### Crystals of space group P4mm: mean nearest-neighbour distances

The table lists the mean nearest-neighbour distances of 11 crystals of space group P4mm, calculated with PET-OMAD-S in UPET 0.3.1. The mean atomic mass is fixed by the formula and does not depend on the calculations.

| crystal | mean atomic mass (u) | mean nearest-neighbour distance (Å) |
|---|---|---|
| Na2Ag2TeSe | 78.05 | 2.882 |
| GaInSbAs | 95.31 | 2.666 |
| ZrHfSi2SeS | 72.82 | 2.622 |
| GaIn2AsP2 | 72.71 | 2.554 |
| TiZn2Ni2Au | 82.16 | 2.533 |
| AlGaNiRu | 64.12 | 2.531 |
| InAg2SbO5 | 59.15 | 2.127 |
| ZrTiPb2O6 | 64.95 | 2.065 |
| CaTi2PbO6 | 43.90 | 1.986 |
| TiGeO3 | 33.70 | 1.898 |
| CrTeO6 | 34.45 | 1.774 |

Values of mean nearest-neighbour distance range from 1.774 Å for CrTeO6 to 2.882 Å for Na2Ag2TeSe. The mean nearest-neighbour distance and the mean atomic mass broadly move together: crystals with a larger mean nearest-neighbour distance generally have a higher mean atomic mass. Compare ZrHfSi2SeS with TiZn2Ni2Au: the mean nearest-neighbour distance is 2.622 Å against 2.533 Å, so larger for ZrHfSi2SeS, while the mean atomic mass of ZrHfSi2SeS is lower, 72.82 u against 82.16 u.